For 14 crystals of three elements, the band gaps were calculated with r2SCAN+D4 in VASP and are given in the table. The crystal structures were relaxed with LDA before these calculations. The mean atomic mass column follows directly from the formula, not from the calculations.

\begin{tabular}{lrrr}
\hline
crystal & structure & mean atomic mass (u) & band gap (eV) \\
\hline
Au2ICl & R-3m & 139.1 & 0.0 \\
Ag2ICl & R-3m & 94.5 & 1.0 \\
Mg2Cu3Au & R-3m & 72.7 & 0.0 \\
Mg2Cu3Ag & R-3m & 57.9 & 0.0 \\
Na2ICl & R-3m & 52.1 & 4.0 \\
Li2ICl & R-3m & 44.1 & 4.1 \\
K2SeO & P6\_3mc & 43.3 & 1.4 \\
InAlN2 & P3m1 & 42.5 & 1.1 \\
InAlN2 & Cm & 42.5 & 1.8 \\
GaAlN2 & P3m1 & 31.2 & 3.4 \\
MgZnO2 & Cm & 30.4 & 2.6 \\
MgZnO2 & R-3m & 30.4 & 3.6 \\
MgZnO2 & P3m1 & 30.4 & 2.4 \\
AlBN2 & P3m1 & 16.5 & 4.5 \\
\hline
\end{tabular}

The band gap mostly decreases as the mean atomic mass increases. Li2ICl does not follow this tendency. Compared with MgZnO2 (P3m1), it has the higher mean atomic mass (44.1 u against 30.4 u), but the larger band gap (4.1 eV against 2.4 eV). Despite almost equal values of mean atomic mass, 44.1 u for Li2ICl and 43.3 u for K2SeO, the band gap is 4.1 eV for the one and 1.4 eV for the other.